Calculated effective hole mass, density, effective electron mass and volume per atom for crystals of 5 elements

The table below lists effective hole mass, density, effective electron mass and volume per atom for 12 crystals of 5 elements, calculated with PBEsol in VASP 6.6.1.

| crystal | hole mass (mₑ) | density (g/cm³) | electron mass (mₑ) | volume per atom (Å³) |
|---|---|---|---|---|
| Cs4NaTa2AgS8 (F222) | 1.7 | 4.1 | 2.0 | 32.8 |
| LiHfTiBiO6 (R3) | 2.2 | 7.4 | 0.9 | 12.1 |
| Ba2SrZr2Nb2O12 (R-3m) | 1.3 | 5.7 | 0.6 | 14.2 |
| LaScAlBiO6 (P4_2/m) | 0.6 | 7.3 | 0.4 | 11.8 |
| Hf3Si2Ge2SnO16 (Pmm2) | 1.6 | 7.3 | 0.4 | 10.5 |
| AlGaIn2SeS3 (Pm) | 0.5 | 4.7 | 0.4 | 22.0 |
| Cs2Y2Hg2Se3S3 (Cm) | 0.5 | 5.5 | 0.2 | 29.4 |
| CsRbSnPbCl6 (P2/m) | 0.2 | 3.8 | 0.2 | 33.1 |
| Cs2AgAuBr5Cl (Fmm2) | 0.3 | 5.2 | 0.2 | 31.9 |
| Mg3Zn6Cd3Se8S4 (Cm) | 0.4 | 4.6 | 0.1 | 23.6 |
| Zn3CdTeSeS2 (Cm) | 0.2 | 5.1 | 0.1 | 23.4 |
| Zn2Cd2TeSe2S (P3m1) | 0.2 | 5.4 | 0.1 | 25.8 |

As a tendency, the crystals whose volume per atom is larger show a lower density. Against the tendency, Cs2Y2Hg2Se3S3 shows a larger volume per atom than AlGaIn2SeS3 (29.4 Å³ against 22.0 Å³) together with a higher density (5.5 g/cm³ against 4.7 g/cm³).

Although each atom of Cs2Y2Hg2Se3S3 takes up more room than in AlGaIn2SeS3, Cs2Y2Hg2Se3S3 has the higher density. This follows from its mean atomic mass, 98.2 u, compared with 62.7 u for AlGaIn2SeS3. Density is mean atomic mass over volume per atom, and here the difference in mass is the larger effect. The volume per atom ranges from 10.5 Å³ for Hf3Si2Ge2SnO16 to 33.1 Å³ for CsRbSnPbCl6.